The table below lists 8 tantalum-doped crystals with their change in volume per atom, substitution energy, density of states near the Fermi level and distance to the site's neighbours, all calculated with HSE06 in the unnamed code.

| crystal | crystal structure | defect | change in volume (%) | substitution energy (eV) | DOS within 0.4 eV of the Fermi level (states/eV per atom) | mean distance to neighbours (Å) |
|---|---|---|---|---|---|---|
| Sc2C | CdI2 type | Ta-doped, cell of 27 atoms | -1.921 | 0.33 | 0.57 | 2.10 |
| Zr6In2Co | P-62m | Ta-doped, cell of 27 atoms | -1.098 | 0.81 | 0.82 | 3.18 |
| ZrTe | WC type | Ta-doped, cell of 36 atoms | -0.681 | 2.45 | 0.25 | 2.86 |
| NbRu3 | Cu3Au type | Ta-doped, cell of 32 atoms | 0.054 | -0.24 | 0.84 | 2.72 |
| Nb4WMo3 | P4/mmm | Ta-doped, cell of 32 atoms | 0.492 | 0.32 | 0.63 | 2.81 |
| Ti2Rh | I4/mmm | Ta-doped, cell of 27 atoms | 0.568 | 0.37 | 0.34 | 2.90 |
| VB2 | P6/mmm | Ta-doped, cell of 24 atoms | 2.818 | 0.57 | 0.29 | 2.33 |
| NiSi2 | fluorite | Ta-doped, cell of 24 atoms | 4.577 | 2.99 | 0.27 | 2.51 |

For the substitution energy, the two extremes are Ta-doped NiSi2, at 2.99 eV, and Ta-doped NbRu3, at -0.24 eV. Crystals with a higher density of states near the Fermi level mostly have a lower substitution energy, although this is a tendency rather than a strict rule. Not every pair follows this. Although Ta-doped Zr6In2Co has a higher density of states near the Fermi level than Ta-doped Sc2C (0.82 states/eV per atom against 0.57 states/eV per atom), its substitution energy is higher (0.81 eV against 0.33 eV).

The defect energies are for neutral defects, with atoms exchanged with the pure elements.